### Computed band gap, ionisation energy and electron affinity for a set of films with (110) faces

For 13 films with (110) faces, the band gap, ionisation energy and electron affinity were calculated with PBE+D3(BJ) using VASP, and the results are collected in the following table. The crystal structures used here had been relaxed beforehand with PBEsol.

| crystal | crystal structure | film | band gap (eV) | ionisation energy (eV) | electron affinity (eV) |
|---|---|---|---|---|---|
| GeO2(110) | rutile | 15.7 Å | 1.458 | 7.8 | 6.30 |
| BP(110) | zinc blende | 14.4 Å | 0.349 | 5.5 | 5.14 |
| SiO2(110) | I-42d | 8.8 Å | 3.695 | 8.2 | 4.46 |
| CdSe(110) | zinc blende | 12.9 Å | 1.203 | 5.7 | 4.45 |
| GaAs(110) | zinc blende | 22.0 Å | 0.741 | 4.9 | 4.12 |
| InAs(110) | – | 9 Å, As at the surface | 0.875 | 4.9 | 4.00 |
| ZnTe(110) | zinc blende | 19.3 Å | 1.596 | 5.1 | 3.50 |
| BeO(110) | P4_2/mnm | 11.4 Å | 1.604 | 5.0 | 3.39 |
| KNaLi2Te2(110) | Pmma | 4.6 Å | 2.088 | 3.9 | 1.84 |
| LaH3(110) | Fm-3m | 11.7 Å | 0.678 | 2.5 | 1.79 |
| CsI(110) | CsCl type | 15.9 Å | 3.510 | 4.9 | 1.41 |
| KF(110) | rock salt | 5.6 Å | 4.370 | 5.4 | 1.07 |
| C(110) | diamond | 16.4 Å, H-capped | 1.977 | 3.0 | 1.00 |

The two ends of the range in ionisation energy are marked by SiO2(110), with 8.2 eV, and by LaH3(110), with 2.5 eV. The electron affinity and the ionisation energy broadly rise together. Where the electron affinity is larger, the ionisation energy is usually higher too.

A counterexample is provided by GaAs(110), whose electron affinity of 4.12 eV is larger than the 1.07 eV of KF(110), while its ionisation energy of 4.9 eV is lower than that of KF(110), which is 5.4 eV. A further exception is found in InAs(110) and BeO(110). With 4.00 eV, InAs(110) has a larger electron affinity than BeO(110), which has 3.39 eV, but the ionisation energy of InAs(110), 4.9 eV, is lower than the 5.0 eV of BeO(110). SiO2(110) and CdSe(110) have almost the same electron affinity, 4.46 eV and 4.45 eV, yet their values of the ionisation energy differ clearly, at 8.2 eV and 5.7 eV. The 3 crystals that contain oxygen have a mean ionisation energy of 7.0 eV, while the mean for the remaining crystals is 4.6 eV.